Below are 17 crystals that contain tin with their mean nearest-neighbour distance and minimum direct gap, as calculated using the unnamed plane-wave code with r2SCAN. No calculation is behind the mean atomic mass. It is fixed by the formula.

```
crystal	structure	mean nearest-neighbour distance (Å)	mean atomic mass (u)	minimum direct gap (eV)
SrSnO3	cubic perovskite	2.198	50.9	3.03
SnPbO3	P4mm	2.139	74.8	2.96
Ca2HfSnO6	C2/m	2.110	47.3	4.84
ZrHfSn2O6	P4/mmm	2.234	60.3	2.12
Zr3Sn3P5N3	P-6	2.225	59.0	0.75
Sr2TiSnO6	I4/m	2.099	43.8	3.61
CdAg2SnTe4	I-42m	2.792	119.7	0.15
SnTe	R3m	3.069	123.2	0.39
MgSn2TeO6	Fm-3m	2.107	48.5	2.65
Li2SnN2	P-3m1	2.095	32.1	2.78
SiGeSnPbO8	Imm2	1.865	46.2	1.21
Zr2HfSnO8	I-42m	2.036	50.6	4.52
WSnO5	Pm	1.884	54.6	1.52
BeSn2Pb3Te6	C2/m	2.932	136.1	0.39
Lu2SnTe	I-42d	2.922	149.1	0.60
Si2Ge2Sn	R3m	2.441	64.0	0.16
MgSnB2O6	R-3	1.519	26.1	4.77
```

By and large, mean atomic mass increases along with mean nearest-neighbour distance across these crystals. Compare Ca2HfSnO6 with WSnO5. The mean nearest-neighbour distance of Ca2HfSnO6 is larger (2.110 Å against 1.884 Å), yet its mean atomic mass (47.3 u) is lower than that of WSnO5 (54.6 u). At the top of the mean nearest-neighbour distance range sits SnTe with 3.069 Å. At the bottom is MgSnB2O6 with 1.519 Å.